Gap between filled and empty levels, maximum atomic spin moment, distance to the site's neighbours and substitution energy across point defects in crystals that contain fluorine

Calculated values of the gap between filled and empty levels, maximum atomic spin moment, distance to the site's neighbours and substitution energy are reported here for 10 point defects in crystals that contain fluorine. All calculations used PBEsol as implemented in the unnamed plane-wave code.

\begin{tabular}{lrrrrrr}
\hline
crystal & crystal structure & defect & gap between filled and empty levels (eV) & max. spin moment of an atom (μB) & mean distance to neighbours (Å) & substitution energy (eV) \\
\hline
PaNa3F8 & I4/mmm & Sr-doped, cell of 24 atoms & 0.00 & 0.42 & 2.44 & -1.940 \\
Li4Co3OF8 & Cm & Mn-doped, cell of 48 atoms & 0.14 & 3.17 & 2.03 & -1.479 \\
CoF2 & P4\_2/mnm & Fe-doped, −1.6\% biaxial strain in the (001) plane, cell of 24 atoms & 0.00 & 3.50 & 2.01 & -0.580 \\
MnNiF6 & R-3 & Mg-doped, cell of 32 atoms & 0.00 & 2.61 & 1.98 & -0.392 \\
MnNiF4 & Cmmm & Cu-doped, cell of 24 atoms & 0.00 & 3.96 & 2.09 & 0.265 \\
NiF2 & rutile & S-doped, −0.8\% biaxial strain in the (001) plane, cell of 24 atoms & 0.13 & 1.56 & 2.09 & 3.498 \\
MgInAg2F7 & Imma & Hg-doped, cell of 44 atoms & 0.00 & 0.26 & 2.32 & 4.405 \\
NaLi4F5 & I4/mmm & Zn-doped, cell of 50 atoms & 0.37 & 0.17 & 2.26 & 4.994 \\
MgF2 & rutile & S-doped, cell of 24 atoms & 0.78 & 0.52 & 2.36 & 6.765 \\
CaF2 & fluorite & Bi-doped, cell of 24 atoms & 0.00 & 0.30 & 2.49 & 7.990 \\
\hline
\end{tabular}

Crystals with a larger maximum atomic spin moment tend to have a smaller distance to the site's neighbours. Sr-doped PaNa3F8 and Zn-doped NaLi4F5 run against this tendency. The maximum atomic spin moment of Sr-doped PaNa3F8 is larger (0.42 μB against 0.17 μB), yet its distance to the site's neighbours is larger (2.44 Å against 2.26 Å). In terms of maximum atomic spin moment, Cu-doped MnNiF4 (3.96 μB) and Zn-doped NaLi4F5 (0.17 μB) mark the two ends of the range. The defect energies refer to neutral defects and to atoms exchanged with the pure elements.